Data on crystals that contain silicon: refractive index and Grüneisen parameter

The refractive index and Grüneisen parameter of the 8 crystals that contain silicon in the following table are calculated values, obtained with PBEsol as implemented in VASP.

<table>
<tr><th>crystal</th><th>long-wavelength refractive index</th><th>Grüneisen parameter at 300 K</th></tr>
<tr><td>SiGe3O8 (Immm)</td><td>2.030</td><td>1.236</td></tr>
<tr><td>SnSiO4 (I4_1/amd)</td><td>1.977</td><td>0.944</td></tr>
<tr><td>ZrPtSi (half-Heusler)</td><td>4.019</td><td>1.585</td></tr>
<tr><td>Mg2TiSiO6 (R3)</td><td>2.016</td><td>1.333</td></tr>
<tr><td>HfSi2SnO8 (Cmmm)</td><td>2.050</td><td>1.101</td></tr>
<tr><td>ScInSi2O7 (C2)</td><td>1.883</td><td>0.434</td></tr>
<tr><td>Si3GeO8 (Cmmm)</td><td>1.916</td><td>1.218</td></tr>
<tr><td>SnSiO4 (I-4)</td><td>1.622</td><td>0.102</td></tr>
</table>

Among the entries, ZrPtSi has the highest refractive index at 4.019, while SnSiO4 (I-4) has the lowest, at 1.622. There is a general tendency for the refractive index to be higher in crystals whose Grüneisen parameter is larger. The tendency does not hold for every pair. Mg2TiSiO6 has the larger Grüneisen parameter (1.333 against 1.101 for HfSi2SnO8), yet its refractive index of 2.016 is lower than that of HfSi2SnO8, at 2.050.